### Films with (001) faces and their ionisation energy, minimum direct gap and electron affinity

For 8 films with (001) faces, the table gives the ionisation energy, minimum direct gap and electron affinity. The calculations used HSEsol as implemented in VASP 6.6.1. Structural relaxation had been done with PBE before these calculations.

| crystal | crystal structure | film | ionisation energy (eV) | minimum direct gap (eV) | electron affinity (eV) |
|---|---|---|---|---|---|
| SnTe(001) | rock salt | 16.0 Å | 4.50 | 0.57 | 3.9 |
| Ge5Sn(001) | C2/m | 10.7 Å, H-capped | 5.00 | 1.18 | 3.9 |
| SiGe(001) | Pnma | 10.3 Å, H-capped | 4.83 | 1.27 | 3.6 |
| Si(001) | diamond | 17.8 Å, H-capped | 5.27 | 1.48 | 3.8 |
| HfO2(001) | rutile | 4.8 Å | 5.89 | 3.96 | 1.9 |
| ZrTiO4(001) | P2/c | 7.7 Å | 7.30 | 3.99 | 3.3 |
| SiGeO4(001) | P2_1/c | 9.4 Å | 8.50 | 4.47 | 4.0 |
| SiO2(001) | P4_12_12 | 12.4 Å | 9.39 | 5.40 | 4.0 |

In general, a larger minimum direct gap goes with a higher ionisation energy, with some exceptions. An exception is SiGe(001). Its minimum direct gap is larger than that of Ge5Sn(001) (1.27 eV against 1.18 eV), but its ionisation energy is lower: 4.83 eV against 5.00 eV.